Band gap, volume per atom and density for a set of crystals that contain oxygen

The table lists the band gap, volume per atom and density of 9 crystals that contain oxygen, calculated with rev-vdW-DF2 in CP2K. Unlike the other columns, the mean atomic mass is fixed by the formula.

```
crystal          band gap (eV)  mean atomic mass (u)  volume per atom (Å³)  density (g/cm³)
In3Cu5O4 (Cm)            0.000                 60.52                  16.4              6.1
NiSO (R3m)               0.000                 35.58                  13.5              4.4
Li2NiO2 (Immm)           0.591                 20.91                   9.4              3.7
WO2 (R3m)                1.001                 71.95                  11.3             10.5
CeO2 (fluorite)          1.623                 57.37                  13.6              7.0
ScZnInO4 (R3m)           1.667                 41.31                  13.0              5.3
RbO (P6_3/mmc)           2.099                 50.73                  20.9              4.0
BaTiO3 (Amm2)            2.179                 46.64                  13.3              5.8
HfO2 (P4_2/mnm)          3.959                 70.16                  12.3              9.4
```

In this table, band gap and mean atomic mass show no clear relation.